Maximum atomic spin moment, substitution energy and maximum gap near the Fermi level computed for a set of carbon-doped crystals

This table holds the maximum atomic spin moment, substitution energy and maximum gap near the Fermi level for 9 carbon-doped crystals. None of it is measured: the numbers were computed with r2SCAN, using the unnamed plane-wave code.

```
crystal    crystal structure                     defect  max. spin moment of an atom (μB)  substitution energy (eV)  max. gap near the Fermi level (eV)
Al2InN3                   Cm  C-doped, cell of 36 atoms                             0.342                     4.242                                0.86
MgGeN2                  R-3m  C-doped, cell of 28 atoms                             0.349                     3.790                                2.02
ScAlGa4N6                 Cm  C-doped, cell of 36 atoms                             0.455                     4.295                                1.33
Li4HN                 I4_1/a  C-doped, cell of 24 atoms                             0.467                     3.758                                0.67
YSc2In2N5               Imm2  C-doped, cell of 30 atoms                             0.479                     3.701                                0.55
ScInN2                  P3m1  C-doped, cell of 36 atoms                             0.483                     3.643                                0.79
Mg3N2               P6_3/mmc  C-doped, cell of 70 atoms                             0.510                     4.571                                1.04
ZrSiO4              I4_1/amd  C-doped, cell of 36 atoms                             0.917                     8.763                                1.79
SrTiO3                I4/mcm  C-doped, cell of 40 atoms                             1.078                     8.576                                1.29
```

The substitution energy and the maximum gap near the Fermi level mostly rise together here, with a few crystals out of step. For C-doped Mg3N2 and C-doped MgGeN2 the rule breaks down. The substitution energy is 4.571 eV for C-doped Mg3N2 and 3.790 eV for C-doped MgGeN2, while the maximum gap near the Fermi level is 1.04 eV for C-doped Mg3N2 and 2.02 eV for C-doped MgGeN2, so the maximum gap near the Fermi level of C-doped Mg3N2 is smaller. No crystal in the table has a maximum gap near the Fermi level above that of C-doped MgGeN2 (2.02 eV) or below that of C-doped YSc2In2N5 (0.55 eV). Keep in mind that the defects are neutral and that their energies assume atoms are exchanged with the pure elements.